Calculations with LDA in CP2K supplied the minimum direct gap, electron affinity and ionisation energy of the 13 films with (11-20) faces shown in the table. Before these calculations, the structures had been relaxed using PBE.

<table>
<tr><th>crystal</th><th>crystal structure</th><th>film</th><th>minimum direct gap (eV)</th><th>electron affinity (eV)</th><th>ionisation energy (eV)</th></tr>
<tr><td>YAlO3(11-20)</td><td>R-3c</td><td>10.6 Å</td><td>3.9</td><td>2.97</td><td>6.84</td></tr>
<tr><td>MgZn3SeS3(11-20)</td><td>R3m</td><td>3.9 Å</td><td>2.9</td><td>3.42</td><td>6.34</td></tr>
<tr><td>Y2O3(11-20)</td><td>P-3m1</td><td>9.2 Å</td><td>2.7</td><td>1.87</td><td>4.57</td></tr>
<tr><td>InAgS2(11-20)</td><td>R-3m</td><td>3.8 Å</td><td>2.6</td><td>4.02</td><td>6.63</td></tr>
<tr><td>Al2CS(11-20)</td><td>R3m</td><td>3.5 Å</td><td>2.0</td><td>2.99</td><td>4.94</td></tr>
<tr><td>MgZnO2(11-20)</td><td>P3m1</td><td>9.9 Å</td><td>1.9</td><td>4.20</td><td>6.08</td></tr>
<tr><td>Al4GaSb2As3(11-20)</td><td>R3m</td><td>4.2 Å</td><td>1.7</td><td>3.82</td><td>5.47</td></tr>
<tr><td>Al2Ga2SbAs3(11-20)</td><td>R3m</td><td>4.2 Å</td><td>1.7</td><td>3.80</td><td>5.43</td></tr>
<tr><td>ScInCdO4(11-20)</td><td>R3m</td><td>3.5 Å</td><td>1.7</td><td>4.65</td><td>6.38</td></tr>
<tr><td>Zn2Hg2TeSe2S(11-20)</td><td>R3m</td><td>4.3 Å</td><td>1.7</td><td>4.04</td><td>5.76</td></tr>
<tr><td>Al4TeC2S(11-20)</td><td>–</td><td>7 Å, S at the surface</td><td>1.0</td><td>4.13</td><td>5.14</td></tr>
<tr><td>Y3In2N5(11-20)</td><td>R-3m</td><td>3.4 Å</td><td>0.7</td><td>3.43</td><td>4.02</td></tr>
<tr><td>In2CS(11-20)</td><td>R3m</td><td>5.8 Å</td><td>0.3</td><td>4.67</td><td>4.98</td></tr>
</table>

The minimum direct gap is largest for YAlO3(11-20), with 3.9 eV, and smallest for In2CS(11-20), with 0.3 eV. Crystals with a larger minimum direct gap generally have a smaller electron affinity. One departure from the trend concerns MgZnO2(11-20) and Y3In2N5(11-20). The minimum direct gap is 1.9 eV for MgZnO2(11-20) and 0.7 eV for Y3In2N5(11-20), while the electron affinity is 4.20 eV and 3.43 eV respectively, so the electron affinity of MgZnO2(11-20) is larger.